# Point defects in crystals that contain strontium: change in volume per atom and substitution energy

To get a feel for how such data can be read, we start from a table of 6 point defects in crystals that contain strontium. Their change in volume per atom and substitution energy were calculated with SevenNet-0+D3(BJ) in SevenNet.

```
crystal      crystal structure                      defect  change in volume (%)  substitution energy (eV)
Sr3PbO                   Pm-3m  Cl-doped, cell of 35 atoms                 3.365                      2.21
Ba3Sr3P4O16               C2/m   N-doped, cell of 26 atoms                 1.204                      5.09
Sr2HfTiO6                 I4/m   N-doped, cell of 30 atoms                 0.632                      4.87
SrTiO3        cubic perovskite   F-doped, cell of 40 atoms                 0.470                     −0.42
SrF2                  fluorite  Ca-doped, cell of 24 atoms                −2.130                      0.19
SrC2                    I4/mmm   Y-doped, cell of 24 atoms                −4.199                     −0.40
```

Of all the crystals listed, N-doped Ba3Sr3P4O16 has the highest substitution energy (5.09 eV) and F-doped SrTiO3 the lowest (−0.42 eV). There is a clear trend between the change in volume per atom and the substitution energy. On the whole, the crystals with a larger change in volume per atom also show a higher substitution energy. An exception can be found in Cl-doped Sr3PbO and N-doped Ba3Sr3P4O16. With 3.365 %, Cl-doped Sr3PbO has a larger change in volume per atom than N-doped Ba3Sr3P4O16 with 1.204 %, yet its substitution energy (2.21 eV) is lower than the substitution energy of N-doped Ba3Sr3P4O16 (5.09 eV). In this example the defects carry no charge, and their energies are for atoms exchanged with the pure elements.